Maximum atomic spin moment and volume per atom for crystals that contain chromium

The table below gives calculated maximum atomic spin moment and volume per atom for 11 crystals that contain chromium, obtained with r2SCAN as implemented in the unnamed plane-wave code.

```
crystal                    max. spin moment of an atom (μB)  volume per atom (Å³)
SrCrO3 (cubic perovskite)                              1.63                 11.08
BaHfCr2O7 (Imma)                                       1.98                 11.93
Ca2Cr2O5 (Pbam)                                        2.29                 11.63
ZrCrMoN3 (P3m1)                                        2.41                 10.43
KCrO2 (C2/m)                                           2.44                 11.95
TiTa2CrO8 (Imm2)                                       2.49                 11.08
NaCr2S4 (P2/m)                                         2.65                 19.82
Cr2S3 (R-3)                                            2.65                 17.22
Cr2FeSe4 (spinel)                                      3.34                 20.69
CrPd3 (Cu3Au type)                                     3.44                 14.73
CrTe (NiAs type)                                       3.86                 23.74
```

Of the crystals listed, ZrCrMoN3 has the smallest volume per atom (10.43 Å³) and CrTe the largest (23.74 Å³). There is a broad tendency for a larger volume per atom to go with a larger maximum atomic spin moment. One counter-example is BaHfCr2O7, whose volume per atom of 11.93 Å³ is larger than the 11.08 Å³ of TiTa2CrO8. Even so, its maximum atomic spin moment is smaller, at 1.98 μB compared with 2.49 μB. The mean volume per atom is 11.53 Å³ for the 5 crystals that contain oxygen and 17.77 Å³ for those that do not.